Using GPAW 26.7.0 with PBEsol, we calculated the volume per atom, formation energy and density of 10 crystals that contain silicon. The table summarizes the values. Unlike the other columns, the mean atomic mass comes from the formula alone, not from the calculations.

| crystal | structure | volume per atom (Å³) | formation energy (eV/atom) | mean atomic mass (u) | density (g/cm³) |
|---|---|---|---|---|---|
| SiGe4SnN8 | R3m | 10.24 | −0.16 | 39.2 | 6.36 |
| HfSiSn2O8 | Immm | 11.19 | −2.34 | 47.7 | 7.07 |
| MnW2Si | Heusler | 13.65 | 0.06 | 112.7 | 13.71 |
| SiP2 | Pa-3 | 15.43 | −0.21 | 30.0 | 3.23 |
| ZrTiPd2Si4 | Pm | 15.44 | −0.59 | 58.0 | 6.24 |
| ZrTiSi2Ge2 | C2 | 15.85 | −0.59 | 56.8 | 5.95 |
| Cs2SiPbO4 | P-3m1 | 16.89 | −1.09 | 70.6 | 6.95 |
| Ti4PdPt3Si3Sn | R3m | 17.26 | −0.85 | 90.5 | 8.71 |
| Sr3CaSi8 | C222 | 21.73 | −0.42 | 44.0 | 3.36 |
| Zn4SiGe3As8 | C2 | 22.29 | −0.10 | 69.2 | 5.15 |

Of the crystals in the table, MnW2Si has the highest formation energy, at 0.06 eV/atom, and HfSiSn2O8 has the lowest, at −2.34 eV/atom. No consistent pattern links the formation energy to the density here.